The table below lists the minimum optical phonon frequency and lattice parameter a of 6 crystals of the NiAs type, calculated with PET-MAD-S 1.6 in UPET 0.3.1.

```
crystal  min. optical phonon at Γ (cm⁻¹)  a (Å)
PtSb                                  50   4.18
RhSn                                 137   3.92
PdS                                   87   3.61
HfN                                  132   3.14
NbN                                  175   2.98
MoN                                  155   2.89
```

NbN has the highest minimum optical phonon frequency in the set, at 175 cm⁻¹, while the lowest minimum optical phonon frequency belongs to PtSb, at 50 cm⁻¹. In this set, a larger lattice parameter a generally comes with a lower minimum optical phonon frequency, although the relation is not strict.

The rule does not hold for every pair. Although RhSn has the larger lattice parameter a (3.92 Å, compared with 3.61 Å for PdS), its minimum optical phonon frequency of 137 cm⁻¹ is higher than the 87 cm⁻¹ of PdS. Mean minimum optical phonon frequency: 154 cm⁻¹ for the 3 crystals that contain nitrogen, 91 cm⁻¹ for all others.